This table holds density, elastic constant C12 and elastic constant C44 of 11 crystals of space group P3m1, each computed with SevenNet-l3i5 using SevenNet 0.13.0.

| crystal | density (g/cm³) | C12 (GPa) | C44 (GPa) |
|---|---|---|---|
| TiTa3Al2C2 | 9.6 | 121.2 | 78.4 |
| Co2NiRh | 9.7 | 204.6 | 66.0 |
| Al5NiPt4 | 9.6 | 128.1 | 58.9 |
| Al3NiRh | 5.4 | 117.6 | 48.4 |
| MnCoRu2Ge2 | 9.7 | 202.7 | 41.3 |
| AlGa3In2P6 | 4.0 | 36.8 | 31.5 |
| Zn5CuO6 | 5.5 | 117.9 | 24.5 |
| ZnCd5Se3S3 | 4.9 | 41.1 | 13.4 |
| Ge3Pb | 6.2 | 38.2 | 12.4 |
| Zn2CdHg3Te6 | 6.5 | 30.1 | 11.5 |
| Mn4Hg2TeSe5 | 5.6 | 43.8 | 10.4 |

The elastic constant C12 and the density tend to rise together, with some exceptions. The comparison between Al3NiRh and Zn2CdHg3Te6 breaks the pattern. The elastic constant C12 is 117.6 GPa for Al3NiRh and 30.1 GPa for Zn2CdHg3Te6, but the density of Al3NiRh, 5.4 g/cm³, is lower than the 6.5 g/cm³ found for Zn2CdHg3Te6.